## Calculated defect formation energy, outward shift of the neighbours and gap between filled and empty levels of silicon vacancies in crystals that contain nitrogen

Calculations with PBEsol in VASP give the defect formation energy, outward shift of the neighbours and gap between filled and empty levels for each of the 7 silicon vacancies in crystals that contain nitrogen in the table.

```
crystal,crystal structure,defect,defect formation energy (eV),mean outward shift of neighbours (Å),gap between filled and empty levels (eV)
Si3Ge2SnN8,Pm,"Si vacancy (site 1 of 3), cell of 27 atoms",10.00,0.412,0.000
SrSiN2,P2_1/c,"Si vacancy, cell of 31 atoms",10.15,0.249,0.000
Si5GeN8,Pm,"Si vacancy (site 2 of 5), cell of 27 atoms",11.83,0.065,0.000
HfSi2Ge2SnN8,P1,"Si vacancy (site 2 of 2), cell of 27 atoms",9.33,0.274,0.070
Mg2SiGeN4,I-4,"Si vacancy, cell of 39 atoms",11.93,0.355,0.216
Si5CN8,I-4,"Si vacancy (site 2 of 2), cell of 55 atoms",10.40,0.002,0.264
BeSiN2,I-42d,"Si vacancy, cell of 31 atoms",9.05,0.647,3.471
```

In this table, the gap between filled and empty levels and the outward shift of the neighbours show no clear relation to each other. Averaged over the 4 crystals that contain germanium, the gap between filled and empty levels comes to 0.072 eV, compared with 1.245 eV for the rest. We consider neutral defects only, and the energies assume that atoms are exchanged with the pure elements.